Results for crystals that contain tungsten: formation energy and volume per atom

We calculated the formation energy and volume per atom of 15 crystals that contain tungsten with AM05, using SIESTA, and the results are given below. The mean atomic mass was derived from the formula rather than computed.

| crystal | mean atomic mass (u) | formation energy (eV/atom) | volume per atom (Å³) |
|---|---|---|---|
| AuW3 (Fm-3m) | 187 | 0.55 | 16.03 |
| Ta2W3 (C2/m) | 183 | -0.08 | 16.34 |
| W5Te8 (C2/m) | 149 | 0.18 | 23.42 |
| W4SN (I-4m2) | 130 | 0.33 | 13.63 |
| W4BS (I-4m2) | 130 | 0.36 | 13.98 |
| WSiGe (I4mm) | 95 | -0.22 | 14.18 |
| Hf3VWC5 (R3m) | 83 | -0.70 | 11.08 |
| WMoN2 (P6_3/mmc) | 77 | -0.69 | 9.90 |
| TiCu6W (Pmm2) | 77 | 0.13 | 12.25 |
| WMo3N4 (P6_3mc) | 66 | -0.69 | 9.88 |
| ZrHfW2O8 (P2/m) | 64 | -2.53 | 11.94 |
| WSiC2 (P3m1) | 59 | 0.23 | 11.49 |
| WSiC2 (P6_3mc) | 59 | 0.33 | 11.58 |
| Al2W2SO7 (Imm2) | 47 | -2.02 | 11.10 |
| ZrTiWMoO8 (Pm) | 46 | -2.47 | 11.45 |

The volume per atom ranged from 9.88 Å³ for WMo3N4 to 23.42 Å³ for W5Te8. Crystals with a larger volume per atom mostly had a higher mean atomic mass as well. ZrHfW2O8 and Hf3VWC5 went against this. ZrHfW2O8 had the larger volume per atom, 11.94 Å³ against 11.08 Å³, but its mean atomic mass, 64 u, was lower than the 83 u of Hf3VWC5. Averaged over the 3 crystals that contain molybdenum, the volume per atom was 10.41 Å³, compared with 13.92 Å³ for the others.